Listed are 8 crystals that contain scandium together with their shear modulus and elastic constant C13. The numbers come from calculations with PET-OMat-S, run in UPET.

| crystal | structure | shear modulus (GPa) | C13 (GPa) |
|---|---|---|---|
| ScNi3B2 | P6/mmm | 108.5 | 147.52 |
| YSc4N5 | I4/mmm | 140.3 | 93.47 |
| Sc3AlN4 | R-3m | 137.9 | 87.89 |
| ScGaInN3 | P3m1 | 83.6 | 85.14 |
| ScAlGa2N4 | R3m | 128.9 | 83.76 |
| ScCuSe2 | I-42d | 9.5 | 54.58 |
| ScNbPb4 | I422 | 25.2 | 30.96 |
| Y4ScAs5 | I4/m | 47.8 | 24.41 |

At 140.3 GPa, YSc4N5 tops the table in shear modulus, while ScCuSe2 sits at the bottom with 9.5 GPa. Crystals with a higher elastic constant C13 tend to have a higher shear modulus as well, though the trend has exceptions. ScNi3B2 runs against this trend. Its elastic constant C13 is higher than that of Sc3AlN4 (147.52 GPa against 87.89 GPa), yet its shear modulus is lower (108.5 GPa against 137.9 GPa). For the 4 entries that contain nitrogen, the shear modulus averages 122.7 GPa. For all other entries the average is 47.8 GPa.